A table of Poisson's ratio, elastic constant C13 and effective electron mass for crystals of two elements

For 13 crystals of two elements, the Poisson's ratio, elastic constant C13 and effective electron mass were calculated with LDA using SIESTA 5.4.2, and the results are collected in the following table.

```
crystal    structure  Poisson's ratio  C13 (GPa)  electron mass (mₑ)
CdTe     zinc blende           0.3799      44.10               0.055
MgSe        wurtzite           0.3630      37.27               0.186
MgTe        wurtzite           0.3599      28.16               0.161
In2O3           R-3c           0.3359     121.11               0.151
PbO           P4/nmm           0.3029      20.19               0.280
GaP         wurtzite           0.2423      36.91               0.170
Na3Sb       P6_3/mmc           0.2407       5.10               0.075
Si7Sn          I-42m           0.2336      57.53               0.261
BP             P-6m2           0.2326      -3.40               0.283
MoS2             R3m           0.2046      19.30               0.570
WS2              R3m           0.2000      19.88               0.498
WTe2        P6_3/mmc           0.1844      19.25               0.386
SiC           P6_3mc           0.1677      55.42               0.356
```

Where the effective electron mass is larger, the Poisson's ratio is mostly lower. MgSe and Na3Sb run against this tendency: the effective electron mass of MgSe is larger (0.186 mₑ against 0.075 mₑ), yet its Poisson's ratio is higher (0.3630 against 0.2407). Likewise, MoS2 has a larger effective electron mass than SiC (0.570 mₑ versus 0.356 mₑ), while its Poisson's ratio is higher, with 0.2046 for MoS2 against 0.1677 for SiC. Among these crystals, the largest effective electron mass belongs to MoS2 (0.570 mₑ) and the smallest effective electron mass to CdTe (0.055 mₑ).